## Crystals that contain indium and their calculated band gap and effective hole mass

What you see in the table are the band gap and effective hole mass of 6 crystals that contain indium, calculated with rev-vdW-DF2 using Quantum ESPRESSO. Keep in mind that the mean atomic mass comes from the formula, not from the calculations.

\begin{tabular}{lrrr}
\hline
crystal & mean atomic mass (u) & band gap (eV) & hole mass (mₑ) \\
\hline
In6TeSe2S3 (Cm) & 89.2 & 0.333 & 0.128 \\
InBAsN (Amm2) & 53.6 & 0.746 & 0.201 \\
Al5In3Se8 (Cm) & 69.4 & 1.146 & 0.305 \\
VInPb2O6 (Pmm2) & 67.6 & 1.298 & 0.667 \\
InB2N3 (P6\_3/mcm) & 29.7 & 2.309 & 1.065 \\
MgIn2H8 (P-3m1) & 23.8 & 2.958 & 1.147 \\
\hline
\end{tabular}

The ranking by band gap and the ranking by effective hole mass are identical here, crystal for crystal.